Calculated volume per atom, bulk modulus and maximum zone-centre phonon frequency without LO shift of crystals that contain antimony

We report the volume per atom, bulk modulus and maximum zone-centre phonon frequency without LO shift of 7 crystals that contain antimony, calculated at the LDA level with SIESTA 5.4.2.

| crystal | volume per atom (Å³) | bulk modulus (GPa) | max. phonon at Γ, no LO shift (cm⁻¹) |
|---|---|---|---|
| BSb (P-6m2) | 21.7 | 54.23 | 734.0 |
| Ca4SbPO (I4mm) | 22.4 | 60.93 | 427.5 |
| PtSb2 (P-3m1) | 23.0 | 87.59 | 156.2 |
| BiSbSe3 (R3m) | 26.8 | 51.18 | 198.8 |
| AlGa2InSb4 (Cm) | 29.7 | 52.35 | 316.7 |
| GaInSb2 (R3m) | 31.1 | 49.73 | 216.7 |
| Bi3Sb (Pm) | 33.2 | 41.34 | 120.6 |

At the two ends of the volume per atom range sit Bi3Sb, with 33.2 Å³, and BSb, with 21.7 Å³. The volume per atom and the bulk modulus broadly move in opposite directions: where the volume per atom is larger, the bulk modulus is mostly lower. For PtSb2 and BSb the pattern is reversed: PtSb2 leads in volume per atom (23.0 Å³ against 21.7 Å³), yet its bulk modulus is higher (87.59 GPa against 54.23 GPa).